Tabulated are calculated Fermi velocity and maximum zone-centre phonon frequency without LO shift (PW91, VASP) for 7 crystals that contain nitrogen.

```
crystal    structure  mean Fermi velocity (×10⁵ m/s)  max. phonon at Γ, no LO shift (cm⁻¹)
VN       zinc blende                             2.4                                   523
TiN        rock salt                             6.9                                   505
HfN        rock salt                            10.7                                   486
ZrN        rock salt                            10.1                                   477
ZrN      zinc blende                             6.5                                   464
TaN      zinc blende                             3.9                                   390
TaN        rock salt                             9.8                                   376
```

The Fermi velocity ranges from 2.4 ×10⁵ m/s for VN to 10.7 ×10⁵ m/s for HfN. No clear trend links the Fermi velocity to the maximum zone-centre phonon frequency without LO shift for these crystals. Replacing one element by its heavier group neighbours raises the Fermi velocity each time: TiN 6.9 ×10⁵ m/s, ZrN (rock salt) 10.1 ×10⁵ m/s, HfN 10.7 ×10⁵ m/s. The mean Fermi velocity is 9.4 ×10⁵ m/s for the 4 crystals that have the rock-salt structure and 4.3 ×10⁵ m/s for all others.